**Calculated minimum direct gaps of crystals that contain aluminium**

For 6 crystals that contain aluminium, the minimum direct gaps were calculated with WC in FLEUR. The values are collected in the following table. Before these calculations, all structures were relaxed with PBE. Unlike the other columns, the mean atomic mass is obtained from the formula rather than from the calculations.

| crystal | structure | minimum direct gap (eV) | mean atomic mass (u) |
|---|---|---|---|
| Al2GaSb3 | P3m1 | 0.3 | 81 |
| Al2GaAs3 | P3m1 | 0.8 | 58 |
| Al2GaP3 | P3m1 | 1.9 | 36 |
| Ga3AlN4 | P3m1 | 2.1 | 37 |
| ScAlIn2O6 | R3 | 2.7 | 40 |
| Al2O3 | R-3c | 5.8 | 20 |

Crystals with a higher mean atomic mass tend to have a smaller minimum direct gap. The trend does not hold for ScAlIn2O6 and Al2GaP3. Although the mean atomic mass of ScAlIn2O6 is higher, at 40 u compared with 36 u, its minimum direct gap is larger: 2.7 eV against 1.9 eV. The series Al2GaP3 1.9 eV, Al2GaAs3 0.8 eV, Al2GaSb3 0.3 eV differs in only one element, taken from successive rows of the same group. The minimum direct gap falls at each step.